### Longitudinal speed of sound, volume per atom and elastic constant C44 of crystals of space group P6_3/mmc

Here we look at 15 crystals of space group P6_3/mmc. Their longitudinal speed of sound, volume per atom and elastic constant C44, given in the table, come from calculations with PBEsol carried out in the unnamed plane-wave code.

| crystal | longitudinal speed of sound (km/s) | volume per atom (Å³) | C44 (GPa) |
|---|---|---|---|
| CrB2 | 10.908 | 7.67 | 250 |
| ZnMoN2 | 7.247 | 9.65 | 61 |
| YGaPt2 | 4.101 | 18.25 | 56 |
| Nb3AlC2 | 7.690 | 13.20 | 162 |
| Mg3ZnAg2 | 4.028 | 18.62 | 28 |
| Hf2SN2 | 5.349 | 13.93 | 85 |
| LaZnSi | 5.292 | 21.73 | 64 |
| BaTiO3 | 6.650 | 12.95 | 65 |
| PaPt3 | 4.068 | 17.58 | 41 |
| Zr2TlC | 5.101 | 18.06 | 68 |
| Li2AuP | 4.055 | 14.98 | 23 |
| WB2 | 7.179 | 9.06 | 240 |
| MoB2 | 9.310 | 9.01 | 234 |
| Ta2Al3Ni | 6.011 | 14.45 | 123 |
| Zr2AlC | 6.953 | 17.01 | 94 |

The longitudinal speed of sound is highest for CrB2, at 10.908 km/s, and lowest for Mg3ZnAg2, at 4.028 km/s. Broadly speaking, the crystals with a higher elastic constant C44 are also those with a higher longitudinal speed of sound, though the link is a tendency rather than a rule. A case that runs against it is Hf2SN2, whose elastic constant C44 of 85 GPa exceeds the 61 GPa of ZnMoN2, while its longitudinal speed of sound of 5.349 km/s is lower than the value for ZnMoN2, 7.247 km/s. Along CrB2 10.908 km/s, MoB2 9.310 km/s, WB2 7.179 km/s, where only one element is exchanged for its heavier neighbour in the same group, the longitudinal speed of sound goes down each time. For the 3 crystals that contain boron, the longitudinal speed of sound averages 9.132 km/s, whereas the remaining crystals have a mean of 5.545 km/s.